# Table of mean nearest-neighbour distance, Young's modulus, bulk modulus and density for crystals that contain tantalum

The table below lists the mean nearest-neighbour distance, Young's modulus, bulk modulus and density of 9 crystals that contain tantalum, calculated with MACE-MPA-0 in MACE.

| crystal | mean nearest-neighbour distance (Å) | Young's modulus (GPa) | bulk modulus (GPa) | density (g/cm³) |
|---|---|---|---|---|
| Zr2Ta5C7 (C2/m) | 2.24 | 545.2 | 352.53 | 11.94 |
| HfTa2NbN4 (P3m1) | 2.21 | 430.6 | 329.10 | 13.07 |
| TiTaN2 (R-3m) | 2.15 | 269.1 | 269.79 | 10.56 |
| TiTaMo2 (C2/m) | 2.71 | 184.8 | 214.02 | 10.64 |
| TiTa3Ru2 (P4/mmm) | 2.76 | 164.1 | 204.51 | 13.36 |
| TaNbAl6 (C2) | 2.67 | 281.7 | 160.75 | 5.89 |
| TaCu (WC type) | 2.77 | 49.5 | 135.16 | 13.33 |
| Na2TaNbO6 (P4mm) | 2.06 | 165.8 | 134.16 | 5.35 |
| Sr2ScTaO6 (Amm2) | 2.13 | 175.7 | 132.91 | 5.99 |

The density mostly rises along with the mean nearest-neighbour distance. It does not hold for TiTaMo2 and HfTa2NbN4. Here the crystal with the larger mean nearest-neighbour distance, TiTaMo2 (2.71 Å against 2.21 Å), is also the one whose density is lower (10.64 g/cm³ against 13.07 g/cm³). Likewise, TaNbAl6 does not follow the pattern relative to TiTaN2. Its mean nearest-neighbour distance is larger (2.67 Å, compared with 2.15 Å for TiTaN2), and yet its density of 5.89 g/cm³ is lower than the value of 10.56 g/cm³ for TiTaN2. For the 3 crystals that contain niobium, the mean density is 8.10 g/cm³, while the other crystals average 10.97 g/cm³. The density ranges from 5.35 g/cm³ for Na2TaNbO6 up to 13.36 g/cm³ for TiTa3Ru2.